Table of density of states near the Fermi level and work function for films with (001) faces

The density of states near the Fermi level and work function of 12 films with (001) faces were calculated with PBE, using GPAW, and are collected in the table.

| crystal | crystal structure | film | DOS within 0.2 eV of the Fermi level (states/eV per atom) | work function (eV) |
|---|---|---|---|---|
| W3Si4As2(001) | – | 12 Å, As at the surface | 0.723 | 4.939 |
| Pt(001) | fcc | 21.8 Å | 1.936 | 5.619 |
| Ni3Ag2Sn2(001) | C2/m | 5.1 Å | 0.928 | 4.371 |
| Ti3AlGaSn(001) | – | 14 Å, Sn at the surface | 0.875 | 4.207 |
| Ta2Mo(001) | Fmmm | 13.6 Å | 0.981 | 4.672 |
| Cu(001) | – | 11 Å, Cu at the surface | 0.334 | 4.463 |
| CoNi4Si10(001) | C2/m | 8.1 Å | 0.389 | 4.998 |
| Na(001) | Pm-3n | 4.1 Å | 0.985 | 2.631 |
| V2Cl(001) | C222 | 23.0 Å | 1.364 | 4.524 |
| Ag(001) | fcc | 12.4 Å | 0.275 | 4.240 |
| PdBi2(001) | C2/m | 5.6 Å | 0.556 | 4.151 |
| Fe(001) | bcc | 14.2 Å | 1.110 | 3.905 |

Pt(001) has the highest density of states near the Fermi level in the table (1.936 states/eV per atom) and Ag(001) the lowest (0.275 states/eV per atom). The density of states near the Fermi level and the work function appear unrelated for these crystals.